# Crystals that contain zinc: minimum direct gaps

The minimum direct gaps given here for 18 crystals that contain zinc are computed values. They come from PBEsol calculations carried out with FLEUR MaX-R8.1. Structural relaxation was done separately, using HSE06. The mean atomic mass is derived from the formula of each crystal. It is not an output of the calculations.

| crystal | structure | minimum direct gap (eV) | mean atomic mass (u) |
|---|---|---|---|
| Zn2SeO | P-4m2 | 0.30 | 56.43 |
| ZnTe | P6_422 | 0.32 | 96.49 |
| ZrZnO3 | I4/mcm | 0.66 | 40.92 |
| ZnHgPbSe3 | P3m1 | 0.68 | 118.35 |
| Zn2InCuS4 | I-42m | 0.72 | 54.67 |
| ZnCdSi2As4 | I-4 | 0.76 | 66.71 |
| ZnSnP2 | I-42d | 0.77 | 61.51 |
| ZnTe | wurtzite | 1.09 | 96.49 |
| MgZn2P2 | P-3m1 | 1.14 | 43.40 |
| ZnCdPbSe3 | P3m1 | 1.28 | 103.65 |
| ZnS | P6_3mc | 1.95 | 48.72 |
| ZnS | wurtzite | 2.00 | 48.72 |
| ZnO | rock salt | 2.25 | 40.69 |
| ZnGa2O4 | spinel | 2.74 | 38.40 |
| Mg5ZnO6 | P-6m2 | 2.84 | 23.57 |
| Sc2ZnO4 | R3m | 2.93 | 31.33 |
| Zn2GaPN4 | I-4 | 2.94 | 35.94 |
| HfZn2SiO6 | R3 | 3.40 | 43.33 |

The minimum direct gap of HfZn2SiO6 is the largest in this set, at 3.40 eV. At the other end, Zn2SeO has a minimum direct gap of 0.30 eV. Mean atomic mass and minimum direct gap tend to move in opposite directions. Where the mean atomic mass is higher, the minimum direct gap is usually smaller.

An example against the trend is ZnCdPbSe3. Its mean atomic mass of 103.65 u exceeds the 40.92 u of ZrZnO3. Its minimum direct gap of 1.28 eV is nonetheless larger than that of ZrZnO3, which is 0.66 eV. Another exception is found for ZnTe (wurtzite) and Zn2SeO. The mean atomic mass of ZnTe (wurtzite) is higher, at 96.49 u compared with 56.43 u for Zn2SeO. Yet the minimum direct gap of ZnTe (wurtzite) is larger, at 1.09 eV compared with 0.30 eV.